**Calculated density, lattice parameter c and Debye temperature for crystals of the NiAs type**

Calculated density, lattice parameter c and Debye temperature for 10 crystals of the NiAs type (PET-MAD-S 1.6, UPET 0.3.1).

| crystal | density (g/cm³) | c (Å) | elastic Debye temperature (K) |
|---|---|---|---|
| NaBr | 3.2 | 7.47 | 195.67 |
| SiC | 4.0 | 4.76 | 1121.77 |
| AlN | 4.1 | 4.86 | 1104.45 |
| YN | 5.7 | 5.98 | 530.25 |
| GaAs | 6.3 | 6.38 | 189.18 |
| NbP | 6.5 | 6.69 | 546.97 |
| GeSn | 6.5 | 6.89 | 132.42 |
| CdTe | 7.0 | 7.15 | 90.72 |
| ThBi | 10.3 | 7.74 | 161.17 |
| HfC | 11.9 | 5.77 | 434.44 |

Of all entries, SiC shows the highest Debye temperature (1121.77 K) and CdTe the lowest (90.72 K). Most crystals with a higher Debye temperature have a smaller lattice parameter c, but the trend is not strict. Against the trend, NaBr has a lattice parameter c of 7.47 Å, larger than the 6.89 Å of GeSn, even though its Debye temperature of 195.67 K is higher than the 132.42 K of GeSn.